The following table summarises calculated formation energy, lattice parameter c, maximum atomic spin moment and lattice parameter b for 7 crystals of space group P2, obtained with PBE in the unnamed code.

```
crystal      formation energy (eV/atom)  c (Å)  max. spin moment of an atom (μB)   b (Å)
HfTi2MoO8                         −2.78   5.70                             0.841  5.5033
HfTiV2O8                          −2.74   5.57                             0.865  5.4417
HfTi2RuO8                         −2.53   5.62                             1.082  5.5155
HfNbV2O8                          −2.66   5.65                             1.225  5.5031
HfV2MoO8                          −2.42   5.64                             1.247  5.4776
HfV2WO8                           −2.46   5.65                             1.481  5.5123
Co2NiCu3Ir2                        0.11   4.55                             1.773  5.1504
```

At 1.773 μB, the maximum atomic spin moment of Co2NiCu3Ir2 is largest among these crystals, and at 0.841 μB, that of HfTi2MoO8 is smallest. The maximum atomic spin moment and the formation energy broadly rise together. Where the maximum atomic spin moment is larger, the formation energy is usually higher too. The trend does not hold for every pair. For HfNbV2O8 the maximum atomic spin moment is 1.225 μB, larger than the 1.082 μB of HfTi2RuO8, but the formation energy of HfNbV2O8 is −2.66 eV/atom, which is lower than the −2.53 eV/atom found for HfTi2RuO8. The 3 crystals that contain titanium have a mean maximum atomic spin moment of 0.929 μB, while the mean for the remaining crystals is 1.431 μB.